The table lists 7 films that contain zinc with their minimum direct gap and electron affinity. We calculated these values with PBEsol, using the unnamed plane-wave code.

| crystal | crystal structure | film | minimum direct gap (eV) | electron affinity (eV) |
|---|---|---|---|---|
| Zn3CdO4(100) | – | 11 Å, Cd at the surface | 0.7 | 4.932 |
| ZnCd3Ge4N8(010) | – | 14 Å, Zn at the surface | 1.0 | 5.105 |
| ZnSnTeSe(11-20) | R3m | 10.2 Å | 1.1 | 3.806 |
| MgZnHgTe3(100) | Imm2 | 6.7 Å | 1.3 | 3.864 |
| Mg5Zn10Te9Se6(100) | – | 11 Å, Se at the surface | 1.6 | 3.891 |
| Zn2Cd3Te3S2(11-20) | R3m | 4.3 Å | 2.2 | 3.405 |
| ZnBeTe2(110) | I-42d | 4.1 Å | 2.6 | 3.000 |

ZnBeTe2(110) has the largest minimum direct gap in the table, at 2.6 eV. Zn3CdO4(100) has the smallest, at 0.7 eV. In most cases, the crystals with a larger electron affinity have a smaller minimum direct gap. Mg5Zn10Te9Se6(100) and ZnSnTeSe(11-20) form an exception. Mg5Zn10Te9Se6(100) leads in electron affinity, with 3.891 eV against 3.806 eV. Its minimum direct gap is larger nonetheless, with 1.6 eV against 1.1 eV.